We calculated the band gap, effective hole mass and density for 15 crystals that contain germanium and collected the results in the table below. The method was GFN1-xTB, and the program was tblite. Note for beginners: the mean atomic mass was obtained from the chemical formula alone, not from the calculations.

| crystal | structure | band gap (eV) | hole mass (mₑ) | density (g/cm³) | mean atomic mass (u) |
|---|---|---|---|---|---|
| Si2Ge | I-4m2 | 0.371 | 0.25 | 3.135 | 42.9 |
| ZrSi4GeN8 | C2/m | 0.875 | 1.02 | 4.777 | 27.7 |
| SiGe | C2/m | 0.353 | 0.16 | 3.623 | 50.4 |
| GeC | wurtzite | 2.982 | 0.58 | 5.653 | 42.3 |
| GeC | R3m | 3.017 | 0.50 | 5.657 | 42.3 |
| Si2GeC3 | P6_3mc | 2.509 | 1.05 | 3.929 | 27.5 |
| Si16Ge3C | P1 | 0.319 | 0.34 | 2.698 | 34.0 |
| Si6GeC7 | I-4m2 | 2.000 | 0.70 | 3.383 | 23.2 |
| Si4GePbN8 | F-43m | 1.964 | 0.54 | 5.901 | 36.0 |
| GeC | P3m1 | 3.017 | 0.50 | 5.657 | 42.3 |
| HfSi4GeN8 | R3m | 1.843 | 1.05 | 5.839 | 34.0 |
| SiGe7Sn2C10 | C2 | 2.381 | 0.58 | 5.974 | 44.7 |
| Si6Ge7Sn | R3 | 0.406 | 0.18 | 3.992 | 56.8 |
| GeSnC14 | Imm2 | 1.225 | 0.90 | 5.003 | 22.5 |
| GeSiC2 | P-4m2 | 2.217 | 0.65 | 4.400 | 31.2 |

The mean atomic mass and the effective hole mass tended to move in opposite directions. Crystals whose mean atomic mass was higher mostly had an effective hole mass that was smaller. Not all crystals followed this. Compared with Si16Ge3C, SiGe7Sn2C10 had a higher mean atomic mass, 44.7 u against 34.0 u, and still a larger effective hole mass, 0.58 mₑ against 0.34 mₑ. A second case that broke the pattern involved HfSi4GeN8 and Si6GeC7. For HfSi4GeN8 we obtained a mean atomic mass of 34.0 u and an effective hole mass of 1.05 mₑ, and for Si6GeC7 a mean atomic mass of 23.2 u and an effective hole mass of 0.70 mₑ. So HfSi4GeN8 had the higher mean atomic mass, but its effective hole mass was larger. It was also useful to average by group. For the 3 crystals that contain nitrogen, the mean effective hole mass came to 0.87 mₑ, compared with 0.53 mₑ for the remaining crystals.